### Calculated longitudinal speed of sound, elastic constant C33 and Poisson's ratio of crystals that contain arsenic

Here we compare 7 crystals that contain arsenic by their longitudinal speed of sound, elastic constant C33 and Poisson's ratio. The values are not measured but calculated, with PBEsol in VASP.

<table>
<tr><th>crystal</th><th>structure</th><th>longitudinal speed of sound (km/s)</th><th>C33 (GPa)</th><th>Poisson's ratio</th></tr>
<tr><td>AlB2As3</td><td>P3m1</td><td>6.55</td><td>259</td><td>0.22</td></tr>
<tr><td>CaLiAs</td><td>P-6m2</td><td>5.11</td><td>101</td><td>0.23</td></tr>
<tr><td>CsSnAs</td><td>P6_3mc</td><td>3.04</td><td>45</td><td>0.25</td></tr>
<tr><td>Al6Sb2AsP3</td><td>P3m1</td><td>5.96</td><td>139</td><td>0.27</td></tr>
<tr><td>GaInAs2</td><td>P-4m2</td><td>4.35</td><td>93</td><td>0.28</td></tr>
<tr><td>Al3GaBiAs3</td><td>R3m</td><td>4.59</td><td>121</td><td>0.28</td></tr>
<tr><td>InAs</td><td>wurtzite</td><td>4.01</td><td>108</td><td>0.30</td></tr>
</table>

Looking down the column for longitudinal speed of sound, we find the highest value for AlB2As3 (6.55 km/s) and the lowest for CsSnAs (3.04 km/s). Crystals with a higher elastic constant C33 mostly have a higher longitudinal speed of sound as well. Compare Al3GaBiAs3 with CaLiAs. The elastic constant C33 of Al3GaBiAs3 is 121 GPa, that of CaLiAs 101 GPa, and yet the longitudinal speed of sound of Al3GaBiAs3 (4.59 km/s) is lower than that of CaLiAs (5.11 km/s). Among the crystals listed, 3 contain aluminium. Their longitudinal speed of sound averages 5.70 km/s, compared with 4.13 km/s for the others.